## Table of crystals that contain boron with their computed Poisson's ratio, elastic constant C33, minimum optical phonon frequency and longitudinal speed of sound

Let's start with the table. It holds the Poisson's ratio, elastic constant C33, minimum optical phonon frequency and longitudinal speed of sound of 13 crystals that contain boron, all computed with PBEsol in VASP.

```
crystal,structure,Poisson's ratio,C33 (GPa),min. optical phonon at Γ (cm⁻¹),longitudinal speed of sound (km/s)
CaGeBH,P3m1,0.1698,112,197.72,6.567
CuBTe2,I-42d,0.2624,115,67.69,4.641
InBSbP,R3m,0.2495,184,63.13,5.082
InBAs2,R3m,0.3006,186,54.61,4.567
BSi2As,I-42d,0.2010,191,143.34,7.812
TiNbB,P3m1,0.3017,223,226.26,6.260
B3BiSbAs,P3m1,0.1828,248,69.52,5.545
ScB2C2,P4/mbm,0.2482,251,185.58,10.205
Mg2Ni3B,R-3m,0.2707,285,125.79,6.780
GaB2P3,P3m1,0.2207,312,103.21,8.086
AlB2,P6/mmm,0.2289,402,300.62,10.853
VB2,P6/mmm,0.1662,511,485.09,11.075
Al2GaB3N6,P3m1,0.2647,667,103.79,10.492
```

If you scan the elastic constant C33 column, the top value belongs to Al2GaB3N6 with 667 GPa and the bottom value to CaGeBH with 112 GPa. As a rough pattern, crystals with a higher elastic constant C33 also tend to have a higher longitudinal speed of sound, though not every pair follows it. InBAs2 and CaGeBH go against the trend. InBAs2 has the higher elastic constant C33 of the two (186 GPa versus 112 GPa), but its longitudinal speed of sound of 4.567 km/s is lower than the 6.567 km/s we get for CaGeBH.